This table gives calculated values of effective electron mass, elastic constant C12 and effective hole mass for 8 crystals that contain selenium. The calculations were done with rVV10 in VASP 6.6.1.

```
crystal,electron mass (mₑ),C12 (GPa),hole mass (mₑ)
WMoSe2S2 (P-6m2),0.453,46.63,0.8
MoSe2 (R3m),0.655,42.22,0.9
Si2SeS3 (P-3m1),0.384,41.58,0.6
MoSe2 (P6_3/mmc),0.606,41.41,1.0
MoTeSe (P6_3mc),0.574,34.98,1.1
Ge4SeS3 (R3m),0.347,30.26,0.4
MgSc2Se4 (R-3m),1.927,29.23,1.4
Ge4Se3S (R3m),0.359,26.59,0.2
```

- Of the crystals in the table, WMoSe2S2 has the highest elastic constant C12, at 46.63 GPa, and Ge4Se3S has the lowest, at 26.59 GPa.
- For these crystals, the effective electron mass and the elastic constant C12 do not appear to be related in any clear way.
- If we pick out the 4 crystals that contain molybdenum, their average elastic constant C12 is 41.31 GPa. For the others, it is 31.91 GPa.